In a series of VASP calculations with PBEsol, the bulk modulus and shear modulus were determined for 13 crystals of the CsCl type, and the table summarizes the outcome.

```
crystal	bulk modulus (GPa)	shear modulus (GPa)
NiB	305	82.8
FeSi	260	123.7
TaFe	242	73.7
MnCo	222	113.7
TiTc	222	84.1
NbCo	207	51.5
HfPt	198	33.1
PdSi	178	30.6
MgZr	75	30.0
TlAg	59	2.9
GdCd	58	22.7
ErZn	55	34.3
NaPb	27	9.3
```

- At the upper end of the bulk modulus values stands NiB with 305 GPa, and at the lower end stands NaPb with 27 GPa.
- As a rule, though not without exceptions, the crystals with a higher bulk modulus are also those with a higher shear modulus.
- Not all crystals follow the trend, as MgZr and ErZn show. The bulk modulus is higher for MgZr (75 GPa versus 55 GPa), but the shear modulus of MgZr, 30.0 GPa, is lower than that of ErZn, 34.3 GPa.